**Formation energy and volume per atom of crystals that contain carbon**

The values in the following table are formation energy and volume per atom for 10 crystals that contain carbon, all computed with SevenNet-0 in SevenNet.

```
crystal,structure,formation energy (eV/atom),volume per atom (Å³)
Si3Ge2C3,P3m1,0.24,14.84
Ti4CO,I4_1md,-1.23,12.72
Ti6CN5,C2/m,-1.67,9.69
ZrHfAl4C5,R3m,-0.44,12.05
TaNb3C2N2,C2/m,-0.79,11.22
Sr6CSN2,P4/mmm,-0.32,25.70
HfNbC2,R-3m,-0.80,11.94
TiSnPbC,P3m1,0.69,21.43
Ca4CI4,I4/mmm,-1.06,29.51
Si5C7,Cm,0.46,9.67
```

Volume per atom and formation energy do not appear to be connected in any clear way here. The volume per atom is largest for Ca4CI4, with 29.51 Å³, and smallest for Si5C7, with 9.67 Å³.